# The density of states near the Fermi level, outward shift of the neighbours and maximum atomic spin moment of cobalt vacancies

This table brings together 8 cobalt vacancies and their density of states near the Fermi level, outward shift of the neighbours and maximum atomic spin moment. The numbers come from PBE calculations run in the unnamed plane-wave code.

```
crystal   crystal structure                                       defect  DOS within 0.4 eV of the Fermi level (states/eV per atom)  mean outward shift of neighbours (Å)  max. spin moment of an atom (μB)
CoPdO2                 R-3m                 Co vacancy, cell of 27 atoms                                                       0.53                                 0.112                              0.21
Ta4Co2N               Fd-3m                 Co vacancy, cell of 27 atoms                                                       0.93                                -0.006                              0.42
Co2Si                  Pnma   Co vacancy (site 1 of 2), cell of 23 atoms                                                       0.98                                -0.034                              0.44
CoRh                WC type                 Co vacancy, cell of 35 atoms                                                       1.25                                 0.002                              2.00
FeCo                   C2/m  Co vacancy (14-fold site), cell of 23 atoms                                                       0.76                                -0.025                              2.77
Fe4Co3Ni             I4/mmm   Co vacancy (site 1 of 2), cell of 31 atoms                                                       0.90                                -0.089                              2.84
Fe6Co5Ni               Pmmm   Co vacancy (site 1 of 3), cell of 23 atoms                                                       0.80                                -0.099                              2.84
Fe7Co6Ni               P2/m   Co vacancy (site 2 of 3), cell of 27 atoms                                                       0.78                                -0.086                              2.85
```

No crystal here goes above the outward shift of the neighbours of the Co vacancy in CoPdO2, which is 0.112 Å, or below that of the Co vacancy in Fe6Co5Ni, which is -0.099 Å. If you sort the crystals by maximum atomic spin moment, the outward shift of the neighbours generally falls as you go, if not at every single step. Not every crystal fits, though. The Co vacancy in Fe7Co6Ni has a larger maximum atomic spin moment than the Co vacancy in Fe6Co5Ni (2.85 μB against 2.84 μB), yet a larger outward shift of the neighbours (-0.086 Å against -0.099 Å). Taking the 3 crystals that contain nickel on their own, their outward shift of the neighbours averages -0.091 Å. For the remaining crystals the mean is 0.010 Å.